Comparison of crystals of space group I-4m2 by calculated maximum atomic spin moments

The table collects the calculated maximum atomic spin moments of 14 crystals of space group I-4m2, obtained with r2SCAN as implemented in VASP. Prior to these calculations, the structures were relaxed with PBE+U. It should be kept in mind that the mean atomic mass follows from the formula and is not a calculated result.

\begin{tabular}{lrr}
\hline
crystal & mean atomic mass (u) & max. spin moment of an atom (μB) \\
\hline
Li4CoF7 & 18 & 3.3 \\
Ca4Cr6CoO16 & 29 & 3.4 \\
LiMnNi4O8 & 30 & 4.0 \\
V4MnFeO8 & 32 & 4.4 \\
Co4SO7 & 32 & 2.4 \\
MgFeCo4O8 & 32 & 3.6 \\
MnZnCr4O8 & 33 & 4.4 \\
Mn5CuO8 & 33 & 4.4 \\
TiFe4GeO8 & 34 & 3.6 \\
Mn4SiSnO8 & 35 & 4.5 \\
TiMn4SnO8 & 37 & 4.5 \\
CaHfV2O8 & 37 & 0.0 \\
YV2BiO8 & 44 & 0.0 \\
Ba4Ni6WO16 & 50 & 1.8 \\
\hline
\end{tabular}

Within this set, the maximum atomic spin moment cannot be inferred from the mean atomic mass, as no clear trend connects the two. Averaged over the 3 crystals that contain vanadium, the maximum atomic spin moment is 1.5 μB. For the other crystals, the average is 3.6 μB.